## Calculated mean nearest-neighbour distance and surface energy for films with (110) faces

I ran PET-OMAD-S calculations in UPET for 10 films with (110) faces and collected their mean nearest-neighbour distance and surface energy in the table below.

```
crystal       crystal structure    film  mean nearest-neighbour distance (Å)  surface energy (J/m²)
RbBr(110)             CsCl type  17.3 Å                               3.4980                   0.16
LuAuSn(110)        half-Heusler   9.4 Å                               2.7908                   1.23
LiI(110)              rock salt   8.5 Å                               2.7510                   0.20
HfGeTe4(110)             Cmc2_1  11.5 Å                               2.7306                   0.62
AlPt(110)                 P2_13  10.4 Å                               2.5239                   1.83
AlCuRu(110)        half-Heusler   4.0 Å                               2.4229                   1.48
TaV4(110)                  C2/m   4.1 Å                               2.2771                   2.58
Nb2CN(110)               P4/mmm   8.8 Å                               2.1427                   1.19
TiN(110)              rock salt   7.5 Å                               2.0131                   3.04
TiC(110)            zinc blende  11.6 Å                               1.9989                   1.95
```

As a rule in this table, a larger mean nearest-neighbour distance goes together with a lower surface energy. One pair that does not fit is AlPt(110) (mean nearest-neighbour distance 2.5239 Å, surface energy 1.83 J/m²) and Nb2CN(110) (mean nearest-neighbour distance 2.1427 Å, surface energy 1.19 J/m²). The mean nearest-neighbour distance of AlPt(110) is larger, and still its surface energy is higher. I get the largest mean nearest-neighbour distance for RbBr(110), at 3.4980 Å, and the smallest mean nearest-neighbour distance for TiC(110), at 1.9989 Å.